We calculated the net spin moment per atom and work function of 7 films with (110) faces with r2SCAN, using VASP 6.6.1, and collected the results in the table below. All structures had been relaxed with PBEsol before these calculations.

```
crystal       crystal structure                     film  net moment per atom (μB)  work function (eV)
TiCrN2(110)              P4/mmm                    8.3 Å                      0.71                3.25
Ni(110)                     fcc                   12.2 Å                      0.72                4.34
MnNiSb(110)        half-Heusler                    6.2 Å                      1.34                4.48
Co2Ni(110)               I4/mmm                    5.2 Å                      1.52                4.56
Fe2CoNi(110)             P4/mmm                    4.1 Å                      2.12                4.82
MnCo(110)             CsCl type                    7.9 Å                      2.30                4.54
FeCo(110)                     –  10 Å, Co at the surface                      2.35                4.92
```

Ordering the crystals by rising net spin moment per atom puts them roughly in order of rising work function too. MnCo(110) and Co2Ni(110) run the other way. The net spin moment per atom of MnCo(110), at 2.30 μB, is larger than the 1.52 μB of Co2Ni(110), yet the work function of MnCo(110) is smaller, at 4.54 eV against 4.56 eV. The range of net spin moment per atom runs from 0.71 μB for TiCrN2(110) up to 2.35 μB for FeCo(110).